## Crystals with the half-Heusler structure and their minimum direct gaps

Listed here are 6 crystals with the half-Heusler structure together with their minimum direct gaps. The calculations used PBEsol as implemented in GPAW 26.7.0. The structures used here had earlier been relaxed with PBE. The column of mean atomic mass is taken from the formulas alone.

| crystal | minimum direct gap (eV) | mean atomic mass (u) |
|---|---|---|
| NaLiO | 2.842 | 15.31 |
| CaHF | 4.928 | 20.03 |
| LiMgAs | 1.477 | 35.39 |
| NaLiSe | 2.394 | 36.30 |
| ScCoTe | 1.192 | 77.16 |
| ZrPdSn | 0.944 | 105.45 |

CaHF and ZrPdSn mark the two ends of the range in minimum direct gap, with 4.928 eV and 0.944 eV. On the whole, mean atomic mass runs against minimum direct gap: where the minimum direct gap is larger, the mean atomic mass tends to be lower. CaHF and NaLiO go against this: CaHF has the larger minimum direct gap of the two (4.928 eV against 2.842 eV), yet its mean atomic mass is higher, 20.03 u against 15.31 u.